### Computed maximum shift of a host atom, gap between filled and empty levels and defect formation energy of selenium interstitials

Listed below are 11 selenium interstitials together with their maximum shift of a host atom, gap between filled and empty levels and defect formation energy. The values come from PBE+D3(BJ) calculations performed in GPAW.

```
crystal   crystal structure                             defect  max. shift of a host atom (Å)  gap between filled and empty levels (eV)  defect formation energy (eV)
Mo2SeS3                P3m1  Se interstitial, cell of 25 atoms                            1.0                                     0.000                         3.357
MoSe2              P6_3/mmc  Se interstitial, cell of 25 atoms                            0.3                                     0.000                         3.942
WMoSe2S2              P-6m2  Se interstitial, cell of 25 atoms                            1.0                                     0.000                         3.680
Ga3InSe4               P3m1  Se interstitial, cell of 33 atoms                            1.2                                     0.417                         0.504
W4TeSe7                P3m1  Se interstitial, cell of 37 atoms                            1.0                                     0.579                         2.233
Hf2SeS3                P3m1  Se interstitial, cell of 25 atoms                            1.2                                     0.584                         2.000
GaSe                    R3m  Se interstitial, cell of 29 atoms                            1.1                                     0.629                         0.945
Ga8Se7S                P3m1  Se interstitial, cell of 49 atoms                            1.8                                     0.851                         1.625
Al2SeS                P-6m2  Se interstitial, cell of 33 atoms                            0.9                                     1.070                        -0.235
Al4SeS3                P3m1  Se interstitial, cell of 33 atoms                            0.9                                     1.099                        -0.220
SeS2                     C2  Se interstitial, cell of 25 atoms                            1.6                                     1.232                         1.033
```

There is a general tendency for the defect formation energy to decrease as the gap between filled and empty levels increases, with some departures from it. One departure concerns the Se interstitial in Ga8Se7S and the Se interstitial in Ga3InSe4. The gap between filled and empty levels is 0.851 eV for the Se interstitial in Ga8Se7S and 0.417 eV for the Se interstitial in Ga3InSe4, while the defect formation energy is 1.625 eV and 0.504 eV respectively, so the defect formation energy of the Se interstitial in Ga8Se7S is higher despite the larger gap between filled and empty levels. Of the crystals in the table, 3 contain molybdenum. Their mean gap between filled and empty levels is 0.000 eV, while that of the rest is 0.808 eV. Each defect is neutral, and its energy is stated for atoms exchanged with the pure elements.